The table lists the degree of spin polarisation near the Fermi level and maximum atomic spin moment of 9 crystals that contain vanadium, calculated with PBEsol in SIESTA 5.4.2. Geometries were taken from a prior relaxation with r2SCAN. Mean atomic masses are taken from the chemical formula, not calculated.

\begin{tabular}{lrrr}
\hline
crystal & mean atomic mass (u) & degree of spin polarisation (\%) & max. spin moment of an atom (μB) \\
\hline
VAg3 (Cu3Au type) & 93.6 & 38 & 2.9 \\
Hf3V2N5 (Immm) & 70.7 & 36 & 1.5 \\
Zr2HfVN4 (Pmm2) & 58.5 & 23 & 1.5 \\
VTlAgF6 (F-43m) & 53.0 & 100 & 0.9 \\
Zr3V2N5 (Immm) & 44.6 & 38 & 1.5 \\
V2CoNi2Si4 (P3m1) & 43.4 & 55 & 0.7 \\
VO2 (P4\_2/mnm) & 27.6 & 95 & 1.0 \\
TiVO4 (I-4m2) & 27.1 & 93 & 0.9 \\
VBO3 (R-3c) & 21.9 & 100 & 1.9 \\
\hline
\end{tabular}

A higher mean atomic mass mostly goes with a lower degree of spin polarisation near the Fermi level. VTlAgF6 and TiVO4 do not follow this: VTlAgF6 has the higher mean atomic mass (53.0 u against 27.1 u), but its degree of spin polarisation near the Fermi level is higher (100 % against 93 %). VAg3 and Zr2HfVN4 also depart from the trend. The mean atomic mass of VAg3 is higher, 93.6 u compared with 58.5 u, but its degree of spin polarisation near the Fermi level of 38 % is higher than the 23 % of Zr2HfVN4. Crystals that contain nitrogen, 3 in total, average 32 % in degree of spin polarisation near the Fermi level. The remaining crystals average 80 %.